## Point defects in crystals that contain selenium: calculated maximum shift of a host atom, gap between filled and empty levels and outward shift of the neighbours

For 11 point defects in crystals that contain selenium, the maximum shift of a host atom, gap between filled and empty levels and outward shift of the neighbours given below were computed with VASP 6.6.1 at the PBE level.

\begin{tabular}{lrrrrr}
\hline
crystal & crystal structure & defect & max. shift of a host atom (Å) & gap between filled and empty levels (eV) & mean outward shift of neighbours (Å) \\
\hline
WSeS & – & Se-on-S antisite, sheet, cell of 36 atoms & 0.05 & 1.701 & 0.0 \\
ZnCd3SeS3 & P3m1 & Se-on-S antisite (site 2 of 3), cell of 32 atoms & 0.11 & 1.053 & 0.1 \\
Sn2SeS3 & Ima2 & S-on-Se antisite, cell of 24 atoms & 0.02 & 0.876 & 0.0 \\
Mg4ZnSe5 & I4/m & Zn-on-Mg antisite, cell of 30 atoms & 0.07 & 0.828 & 0.0 \\
Bi3SbTe4SeS & – & Sb-on-Bi antisite (next to 1 Se and 5 Te), sheet, cell of 20 atoms & 0.15 & 0.789 & 0.0 \\
Zn3Cd3Se2S4 & P3m1 & S-on-Se antisite (next to 1 Cd and 3 Zn), cell of 36 atoms & 0.10 & 0.649 & -0.1 \\
ScSb3Te4Se2 & – & Se-on-Sb antisite (site 1 of 3), sheet, cell of 20 atoms & 0.69 & 0.000 & 0.2 \\
LiPSe2 & Cc & P vacancy, +2.4\% biaxial strain in the (100) plane, cell of 31 atoms & 1.77 & 0.000 & -0.4 \\
CdHg2Te2Se & P3m1 & Se-on-Te antisite (next to 1 Cd and 3 Hg), cell of 24 atoms & 0.15 & 0.000 & -0.1 \\
Ga4CdAs4Se & R3m & Ga-on-As antisite (site 3 of 4), cell of 30 atoms & 0.06 & 0.000 & 0.0 \\
HgAl2Se4 & spinel & Hg-on-Al antisite, cell of 28 atoms & 0.23 & 0.000 & 0.2 \\
\hline
\end{tabular}

A larger gap between filled and empty levels is, for the most part, accompanied by a smaller maximum shift of a host atom. This tendency is not without exceptions. Although the Sb-on-Bi antisite in Bi3SbTe4SeS has the larger gap between filled and empty levels (0.789 eV against 0.000 eV for the Ga-on-As antisite in Ga4CdAs4Se), its maximum shift of a host atom of 0.15 Å is larger than that of the Ga-on-As antisite in Ga4CdAs4Se, 0.06 Å. Separating the 5 crystals that contain sulfur from the rest gives mean gap between filled and empty levels values of 1.014 eV and 0.138 eV, respectively.